## Table of density of states near the Fermi level and maximum atomic spin moment for point defects in crystals that contain aluminium

The table below lists the density of states near the Fermi level and maximum atomic spin moment I have calculated so far for 9 point defects in crystals that contain aluminium, using r2SCAN in the unnamed code.

| crystal | crystal structure | defect | DOS within 0.4 eV of the Fermi level (states/eV per atom) | max. spin moment of an atom (μB) |
|---|---|---|---|---|
| AlFeCo2 | Heusler | Mn-doped, cell of 32 atoms | 0.297 | 3.3 |
| Al2NiCu | Cm | 16.7% Fe | 0.290 | 1.8 |
| TaAlCo2 | Heusler | far pair of Ir dopants, cell of 32 atoms | 0.190 | 1.3 |
| MnAl | P4/mmm | Ge-doped, cell of 32 atoms | 0.502 | 2.9 |
| Al3Fe2 | I4/mmm | Al-on-Fe antisite, cell of 25 atoms | 0.462 | 0.8 |
| NbAlCo2 | Heusler | Nb-on-Co antisite, cell of 32 atoms | 0.332 | 1.2 |
| Mn3Al10 | P6_3/mmc | close pair of Ga dopants, cell of 26 atoms | 0.401 | 2.2 |
| TiAlCu2 | Heusler | V-doped, cell of 32 atoms | 0.434 | 2.1 |
| AlPt | P2_13 | 12.5% Mn | 0.215 | 3.9 |

The values of density of states near the Fermi level do not follow the maximum atomic spin moment in any obvious way.